Table of lattice parameter c and band gap for 9 crystals of space group R-3c. The calculations were done in VASP with rSCAN. Mean atomic mass is worked out from the formula, not computed in the runs.

```
crystal  c (Å)  mean atomic mass (u)  band gap (eV)
CdGeO3   12.92                    47          1.751
Zr3O     15.56                    72          0.000
CaCO3    16.86                    20          5.716
CaGeO3   16.08                    32          3.393
Zr3C     15.99                    71          0.000
Zr3N     15.71                    72          0.000
Al2O3    12.96                    20          7.197
MgCO3    14.84                    17          5.724
CdSiO3   12.41                    38          3.284
```

In this table, lattice parameter c and band gap don't show any clear relation. The lattice parameter c of CaCO3 is largest in the table at 16.86 Å, while that of CdSiO3 is smallest at 12.41 Å.